**Crystals that contain iron: density, mean nearest-neighbour distance and maximum atomic spin moment**

Below you will find 12 crystals that contain iron, together with their density, mean nearest-neighbour distance and maximum atomic spin moment. These numbers were calculated using Quantum ESPRESSO 7.5 and PBEsol. Only the mean atomic mass column was not calculated in this way: it is taken from the formula.

\begin{tabular}{lrrrrr}
\hline
crystal & structure & density (g/cm³) & mean nearest-neighbour distance (Å) & max. spin moment of an atom (μB) & mean atomic mass (u) \\
\hline
FeF3 & R-3c & 3.647 & 1.94 & 3.95 & 28.21 \\
SrFe2O3 & Cmmm & 5.396 & 2.02 & 2.46 & 41.22 \\
GeFe2O4 & spinel & 5.678 & 1.88 & 3.40 & 35.47 \\
Fe2PbS2O & Pmmn & 6.346 & 2.09 & 2.36 & 66.50 \\
Fe2AsBr & P-6m2 & 6.674 & 2.41 & 1.94 & 66.63 \\
CrAlFe2 & Heusler & 7.225 & 2.42 & 0.95 & 47.67 \\
Ti2FeCoSb2 & R3m & 7.550 & 2.52 & 0.77 & 75.67 \\
Mn6Fe3Si2Ge & P-3m1 & 8.042 & 2.39 & 2.13 & 52.16 \\
FeCoNi & Imm2 & 8.992 & 2.44 & 2.55 & 57.82 \\
FeCo7 & P4/mmm & 9.227 & 2.45 & 2.58 & 58.55 \\
FeNi6Pt & P4/mmm & 11.237 & 2.47 & 2.84 & 75.39 \\
Fe2Ni2Pt5Si & P4/mmm & 15.499 & 2.59 & 0.56 & 123.26 \\
\hline
\end{tabular}

Of the crystals in the table, Fe2Ni2Pt5Si has the largest mean nearest-neighbour distance, at 2.59 Å, and GeFe2O4 has the smallest, at 1.88 Å. As a rule, crystals with a higher density also have a larger mean nearest-neighbour distance, though there are exceptions. Not every pair follows this. The mean nearest-neighbour distance of Mn6Fe3Si2Ge (2.39 Å) is smaller than that of CrAlFe2 (2.42 Å), even though Mn6Fe3Si2Ge has a higher density, 8.042 g/cm³ against 7.225 g/cm³.